Calculated density of states near the Fermi level and Fermi velocity of crystals of three elements

Below are calculated values of density of states near the Fermi level and Fermi velocity for 9 crystals of three elements. The calculations used BLYP in SIESTA 5.4.2. All calculations start from structures that had been relaxed with PBE. Mean atomic masses are taken from the formulas.

```
crystal,mean atomic mass (u),DOS within 0.2 eV of the Fermi level (states/eV per atom),mean Fermi velocity (×10⁵ m/s)
MnPtSb (half-Heusler),124,0.28,7.3
NbRuN2 (P3m1),55,0.41,5.2
TaVC2 (R-3m),64,0.42,4.8
NbVC2 (R-3m),42,0.45,4.7
ScHfCo2 (Heusler),85,0.56,4.3
Fe2CoPt (R3m),91,0.88,3.1
Nb2CS (Imm2),57,0.26,3.0
Fe2CoPd (R3m),69,0.89,2.8
CoNi2Pd (F-43m),71,1.38,2.2
```

The Fermi velocity ranges from 2.2 ×10⁵ m/s for CoNi2Pd to 7.3 ×10⁵ m/s for MnPtSb. The density of states near the Fermi level tends to fall as the Fermi velocity rises. Some crystals do not follow this. TaVC2 and Nb2CS do not fit the tendency. The Fermi velocity is 4.8 ×10⁵ m/s for TaVC2 and 3.0 ×10⁵ m/s for Nb2CS. The density of states near the Fermi level is 0.42 states/eV per atom for TaVC2 and 0.26 states/eV per atom for Nb2CS, so the density of states near the Fermi level of TaVC2 is higher. Split the table into the 4 crystals that contain cobalt and the rest. The mean Fermi velocity is 3.1 ×10⁵ m/s for the first group and 5.0 ×10⁵ m/s for the second.